### Results for point defects in crystals that contain fluorine: maximum atomic spin moment and gap between filled and empty levels

We look at 11 point defects in crystals that contain fluorine in this table. The maximum atomic spin moment and gap between filled and empty levels were calculated with HSE06, using VASP 6.6.1. The geometry of each crystal was relaxed earlier, using PBEsol.

```
crystal	crystal structure	defect	max. spin moment of an atom (μB)	gap between filled and empty levels (eV)
Mg3FeF8	Cmmm	F vacancy (site 3 of 3), cell of 23 atoms	3.745	1.661
CaF2	fluorite	Rh-doped, cell of 24 atoms	2.616	4.403
NaHF2	R-3m	Pt-doped, cell of 32 atoms	0.873	3.442
Cs2TiF6	P-3m1	8.33% O	0.755	3.421
PbF2	R-3m	25% Bi, −3% biaxial strain in the (111) plane	0.583	0.822
ZnF2	P4_2/mnm	F interstitial, cell of 25 atoms	0.464	2.889
LuSc2F9	Cmmm	Lu interstitial, cell of 25 atoms	0.266	1.514
SrF2	I4/mmm	Sr vacancy, −2.25% biaxial strain in the (001) plane, cell of 23 atoms	0.217	0.372
Mg3CdF8	Cmcm	Na-doped, cell of 24 atoms	0.179	0.119
SnPbF4	C222_1	Al-doped, cell of 24 atoms	0.161	0.607
LiNbF6	R-3	Li vacancy, cell of 31 atoms	0.101	0.000
```

- Crystals with a larger gap between filled and empty levels tend to have a larger maximum atomic spin moment as well.
- Pt-doped NaHF2 and the F vacancy in Mg3FeF8 break the pattern. Pt-doped NaHF2 has the larger gap between filled and empty levels, at 3.442 eV against 1.661 eV. Its maximum atomic spin moment, 0.873 μB, is smaller than the 3.745 μB of the F vacancy in Mg3FeF8.
- The gap between filled and empty levels spans a range from 0.000 eV for the Li vacancy in LiNbF6 to 4.403 eV for Rh-doped CaF2.